We calculate density and volume per atom for 15 crystals that contain tellurium with revTPSS, running VASP 6.6.1, and list the results below. Mean atomic mass needs no calculation. The formula fixes it.

\begin{tabular}{lrrr}
\hline
crystal & density (g/cm³) & mean atomic mass (u) & volume per atom (Å³) \\
\hline
BiTe (rock salt) & 8.42 & 168 & 33.196 \\
SnPb4Te4Se (R3m) & 7.84 & 154 & 32.556 \\
HgTe (zinc blende) & 7.65 & 164 & 35.618 \\
SnPbTe2 (P4/mmm) & 7.29 & 145 & 33.097 \\
CdTe (rock salt) & 7.23 & 120 & 27.572 \\
SnPbTeSe (P4/mmm) & 7.20 & 133 & 30.708 \\
Ba2ZnTeO6 (Fm-3m) & 6.84 & 56 & 13.678 \\
SbTe (rock salt) & 6.74 & 125 & 30.695 \\
MnZnTeSe (P3m1) & 6.47 & 82 & 20.963 \\
Sn3Te2Se (P-3m1) & 6.39 & 115 & 29.919 \\
Sn3Te2S (P-3m1) & 6.17 & 107 & 28.852 \\
CdPbTeSe (P3m1) & 5.97 & 132 & 36.585 \\
ZnTe (zinc blende) & 5.72 & 96 & 28.007 \\
BeCd4Te3Se2 (Cm) & 5.57 & 100 & 29.816 \\
MgCdTe2 (P3m1) & 4.70 & 98 & 34.635 \\
\hline
\end{tabular}

CdPbTeSe has the largest volume per atom in the table, at 36.585 Å³, and Ba2ZnTeO6 the smallest, at 13.678 Å³. The table shows the mean atomic mass mostly following the volume per atom: larger volume per atom, higher mean atomic mass.

MgCdTe2 and SbTe do not fit the tendency. With the larger volume per atom (34.635 Å³ against 30.695 Å³), MgCdTe2 still has the lower mean atomic mass (98 u against 125 u). Averaged over the 3 crystals that contain zinc, the volume per atom is 20.883 Å³, against 31.937 Å³ for the rest. Whether each of these crystals can actually be made does not follow from the calculations, and some are known only on paper.